Below are r2SCAN values of maximum zone-centre phonon frequency without LO shift, density, lattice parameter a and density of states near the Fermi level for 11 crystals of the CsCl type, obtained with the unnamed code.

```
crystal	max. phonon at Γ, no LO shift (cm⁻¹)	density (g/cm³)	a (Å)	DOS within 0.2 eV of the Fermi level (states/eV per atom)
LiAg	325.9	6.152	3.1409	0.3
MnPt	204.4	13.785	3.1113	0.4
NiSn	126.1	9.294	3.1648	0.5
NbMo	254.6	9.401	3.2191	0.6
ZnNi	249.6	8.909	2.8490	0.6
ScRu	213.4	7.446	3.1934	0.8
LaZn	116.5	6.416	3.7532	1.0
MgSc	269.5	2.469	3.5980	1.1
LaCd	98.1	6.862	3.9325	1.3
LaHg	73.1	9.494	3.9013	1.4
ThSn	102.5	9.974	3.8796	1.6
```

Lattice parameter a and density of states near the Fermi level tend to increase together across the table. LiAg and ZnNi run against this trend. The lattice parameter a of LiAg is larger (3.1409 Å against 2.8490 Å), but its density of states near the Fermi level is lower (0.3 states/eV per atom against 0.6 states/eV per atom). In the series LaZn 1.0 states/eV per atom, LaCd 1.3 states/eV per atom, LaHg 1.4 states/eV per atom, the density of states near the Fermi level increases steadily.